Maximum shift of a host atom and defect formation energy for point defects in crystals that contain cerium

This memo covers 8 point defects in crystals that contain cerium. Their maximum shift of a host atom and defect formation energy were calculated with UPET 0.3.1 using PET-OMat-S, and the results are tabulated below.

\begin{tabular}{lrrrr}
\hline
crystal & crystal structure & defect & max. shift of a host atom (Å) & defect formation energy (eV) \\
\hline
CeFeSi & P4/nmm & Ce-on-Fe antisite, cell of 24 atoms & 0.4 & 3.229 \\
CeY2H9 & P-3m1 & Y vacancy, cell of 35 atoms & 0.3 & 3.357 \\
Th2CeO6 & Immm & Ce vacancy, cell of 35 atoms & 0.2 & 16.353 \\
CeAl2 & cubic Laves & Ce vacancy, cell of 23 atoms & 0.2 & 0.707 \\
CeZnAgAs2 & P3m1 & Ce vacancy, cell of 29 atoms & 0.1 & 2.822 \\
CeO2 & fluorite & Ce vacancy, cell of 23 atoms & 0.1 & 16.462 \\
CeCoSi & P4/nmm & Co-on-Si antisite, cell of 24 atoms & 0.1 & 1.686 \\
CeMn2Ge2 & I4/mmm & Ce vacancy, cell of 24 atoms & 0.0 & 3.586 \\
\hline
\end{tabular}

In this table there is no clear relationship between defect formation energy and maximum shift of a host atom. At the top of the range for defect formation energy is the Ce vacancy in CeO2, with 16.462 eV. At the bottom is the Ce vacancy in CeAl2, with 0.707 eV.

Only neutral defects are considered. Their energies assume exchange of atoms with the pure elements.